### Calculated density, transverse speed of sound, shear modulus and electronic permittivity of crystals that contain nitrogen

For 11 crystals that contain nitrogen we tabulate the density, transverse speed of sound, shear modulus and electronic permittivity. These are computed results, obtained with PBEsol using Quantum ESPRESSO 7.5.

```
crystal,density (g/cm³),transverse speed of sound (km/s),shear modulus (GPa),electronic relative permittivity
NaNO2 (Imm2),2.17,2.33,11.7,2.29
Zr2CN4 (P-3m1),4.81,2.63,33.4,7.05
YScN2 (P-4m2),4.22,2.89,35.4,6.85
CaSiN2 (I-42d),3.36,4.81,77.7,5.07
MgAl2GeN4 (I-4),3.88,5.11,101.3,4.91
AlN (P6_3/mmc),3.47,5.98,124.6,4.70
Sc2InN3 (Immm),5.88,4.64,125.8,9.47
ZnSiN2 (R-3m),5.91,4.63,126.9,6.74
Al2GaB3N6 (P31m),3.99,5.95,141.5,5.13
CaBe2N2 (P-3m1),3.18,6.79,146.6,5.73
Al2InN3 (P-3m1),6.02,5.06,154.2,6.61
```

As a general trend, a crystal with a higher shear modulus tends to have a higher transverse speed of sound too. Compare ZnSiN2 with MgAl2GeN4. The shear modulus is 126.9 GPa for ZnSiN2 and 101.3 GPa for MgAl2GeN4, so ZnSiN2 has the higher shear modulus, but its transverse speed of sound is lower: 4.63 km/s against 5.11 km/s. Of the crystals listed, CaBe2N2 has the highest transverse speed of sound (6.79 km/s) and NaNO2 the lowest (2.33 km/s). Of the crystals in the table, 4 contain aluminium. Their transverse speed of sound averages 5.53 km/s, against 4.10 km/s for the others.